The table lists the electron affinity and mean nearest-neighbour distance of 9 films that contain arsenic, as calculated with PBEsol in VASP.

\begin{tabular}{lrrrr}
\hline
crystal & crystal structure & film & electron affinity (eV) & mean nearest-neighbour distance (Å) \\
\hline
Sb2AsS2(110) & C2/m & 3.7 Å & 4.9 & 2.4434 \\
In5As4P(100) & I-4m2 & 8.6 Å & 4.1 & 2.5942 \\
Ga2AsP(11-20) & P3m1 & 5.9 Å & 4.6 & 2.3562 \\
Ga2In2AsP2N(11-20) & – & 8 Å, N at the surface & 4.3 & 2.1931 \\
GaAs(110) & zinc blende & 4.0 Å & 3.7 & 2.3960 \\
Al3Ga2As5(11-20) & R3m & 8.0 Å & 4.2 & 2.4378 \\
Al3SbAs2(100) & Imm2 & 4.1 Å & 3.8 & 2.4442 \\
Ga3SbAs2(11-20) & P3m1 & 6.2 Å & 4.8 & 2.4808 \\
Al4AsP3(010) & Cm & 9.8 Å & 4.8 & 2.3550 \\
\hline
\end{tabular}

The largest mean nearest-neighbour distance in the table is found for In5As4P(100) (2.5942 Å), the smallest for Ga2In2AsP2N(11-20) (2.1931 Å). The electron affinity and the mean nearest-neighbour distance vary largely independently of each other in the table.